# Films with (110) faces: work function and net spin moment per atom

Calculations with PBE in CP2K give the work function and net spin moment per atom for the 6 films with (110) faces in the table below. Before these calculations, the structures were relaxed with a different method, LDA.

```
crystal	crystal structure	film	work function (eV)	net moment per atom (μB)
MnAl2Ni(110)	P4/mmm	3.9 Å	4.641	0.66
Fe2CoNi(110)	P4/mmm	6.1 Å	4.867	2.01
MnZnS2(110)	–	7 Å, Mn at the surface	4.216	1.15
MnZn3Sn2S6(110)	–	7 Å, Sn at the surface	3.763	0.38
MnCrGe2(110)	Heusler	4.1 Å	4.755	1.28
MnZn2Ni(110)	P4/mmm	7.4 Å	4.395	0.76
```

The net spin moment per atom is largest for Fe2CoNi(110), at 2.01 μB, and smallest for MnZn3Sn2S6(110), at 0.38 μB. If we compare two crystals, the one with the larger net spin moment per atom will in most cases also have the larger work function. One exception: MnZnS2(110) has a larger net spin moment per atom than MnAl2Ni(110) (1.15 μB against 0.66 μB), while its work function is smaller (4.216 eV against 4.641 eV). Splitting the table in two, we find a mean net spin moment per atom of 0.76 μB for the 3 crystals that contain zinc and of 1.32 μB for the rest.